### Table of elastic constant C44, maximum zone-centre phonon frequency without LO shift and transverse speed of sound for crystals of four elements

I used MACE with MACE-MPA-0 to calculate the elastic constant C44, maximum zone-centre phonon frequency without LO shift and transverse speed of sound of 8 crystals of four elements, and the table lists the results.

| crystal | structure | C44 (GPa) | max. phonon at Γ, no LO shift (cm⁻¹) | transverse speed of sound (km/s) |
|---|---|---|---|---|
| NaScZr2O6 | Fm-3m | 47.23 | 872.1 | 4.2 |
| Ba3Hf2SnO9 | P-3m1 | 92.31 | 729.1 | 3.4 |
| Ni2CuTeO6 | R3 | 26.21 | 620.6 | 2.4 |
| Co5Pt3SiGe3 | P3m1 | 44.38 | 315.4 | 1.7 |
| YTaGe2O8 | I-4m2 | 71.53 | 846.5 | 3.5 |
| TiAl2PbO6 | P4/mmm | 79.19 | 873.4 | 3.6 |
| Mn2Co2SiGe | P-6m2 | 43.89 | 356.4 | 3.1 |
| Ta4PtSnC4 | P3m1 | 9.05 | 490.4 | 1.0 |

Of the crystals in the table, TiAl2PbO6 has the highest maximum zone-centre phonon frequency without LO shift (873.4 cm⁻¹) and Co5Pt3SiGe3 the lowest (315.4 cm⁻¹). A higher maximum zone-centre phonon frequency without LO shift usually goes together with a higher transverse speed of sound in this table. Ni2CuTeO6 does not fit this tendency: its maximum zone-centre phonon frequency without LO shift is higher than that of Mn2Co2SiGe (620.6 cm⁻¹ against 356.4 cm⁻¹), yet its transverse speed of sound is lower (2.4 km/s against 3.1 km/s). Crystals that contain oxygen, of which there are 5, average 788.3 cm⁻¹ in maximum zone-centre phonon frequency without LO shift, while the others average 387.4 cm⁻¹.